Here we compare 14 bromine-doped crystals that contain selenium by their change in volume per atom and distance to the site's neighbours. The values are not measured but calculated, with r2SCAN in the unnamed plane-wave code.

| crystal | crystal structure | defect | change in volume (%) | mean distance to neighbours (Å) |
|---|---|---|---|---|
| ZnCd3HgSe5 | Cm | Br-doped, cell of 40 atoms | 1.722 | 2.92 |
| HfGeSe | P4/nmm | Br-doped, cell of 48 atoms | 0.402 | 2.91 |
| ZnCd5Se2S4 | Cm | Br-doped, cell of 24 atoms | 3.526 | 2.85 |
| AlCuSe2 | I-42d | Br-doped, cell of 32 atoms | 1.836 | 3.15 |
| Ag2HgSnSe2S2 | C2 | Br-doped, cell of 32 atoms | 2.030 | 2.91 |
| Na2LiCuSe2 | P-6m2 | Br-doped, cell of 54 atoms | 2.278 | 2.77 |
| GaCuTeSe | I2_12_12_1 | Br-doped, cell of 32 atoms | 2.159 | 2.72 |
| CdSe | rock salt | Br-doped, cell of 32 atoms | 0.951 | 2.97 |
| Pb4TeSeS2 | R3m | Br-doped, cell of 32 atoms | 1.135 | 3.23 |
| NaSbSe2 | R-3m | Br-doped, cell of 64 atoms | 1.050 | 3.08 |
| Hg2SeS | P3m1 | Br-doped, cell of 32 atoms | 2.638 | 2.99 |
| Ti5Se4 | I4/m | Br-doped, cell of 27 atoms | -0.061 | 2.68 |
| Pb3SeS2 | P-1 | Br-doped, cell of 36 atoms | 1.393 | 3.23 |
| Nb3Se4 | P6_3/m | Br-doped, cell of 42 atoms | 0.781 | 2.83 |

There is no obvious connection here between distance to the site's neighbours and change in volume per atom. Compare Br-doped ZnCd5Se2S4 and Br-doped Nb3Se4. Their distance to the site's neighbours is almost equal, at 2.85 Å and 2.83 Å, whereas the change in volume per atom is 3.526 % for the one and 0.781 % for the other.